We look at 11 crystals that contain sulfur. Their minimum direct gap and effective hole mass were calculated with LDA. The code was GPAW 26.7.0 with local orbitals. The structures used here come from an earlier relaxation with PBEsol. Mean atomic mass comes from the formula alone. No calculation is needed.

```
crystal     structure  minimum direct gap (eV)  hole mass (mₑ)  mean atomic mass (u)
BeHgS2           P3m1                    0.645           0.316                 68.43
CdPbSeS           R3m                    0.818           0.429                107.66
ZnCdSeS           R3m                    0.970           0.222                 72.21
MgGeS3            R-3                    1.025           0.643                 38.62
CdZnS2           P3m1                    1.129           0.378                 60.48
MgCdSeS           R3m                    1.443           0.358                 61.94
Al2In2SeS3         Pm                    1.708           0.520                 57.34
BeCdSeS           R3m                    1.736           0.361                 58.11
MgAg2SiS4         I-4                    1.767           1.051                 49.55
Li5PS4Cl2        Amm2                    2.690           1.343                 22.07
ZnBeS2           P3m1                    3.063           0.536                 34.63
```

The effective hole mass ranges from 0.222 mₑ for ZnCdSeS to 1.343 mₑ for Li5PS4Cl2. As a rule, a larger effective hole mass comes with a lower mean atomic mass. The rule is not strict. Compare CdPbSeS with MgCdSeS. CdPbSeS has the larger effective hole mass: 0.429 mₑ against 0.358 mₑ. Its mean atomic mass is higher, though: 107.66 u against 61.94 u. Split the table in two. The 5 crystals that contain cadmium have a mean effective hole mass of 0.350 mₑ. The rest have a mean of 0.735 mₑ. These results say nothing about whether each crystal can be made. Some of them exist only on paper.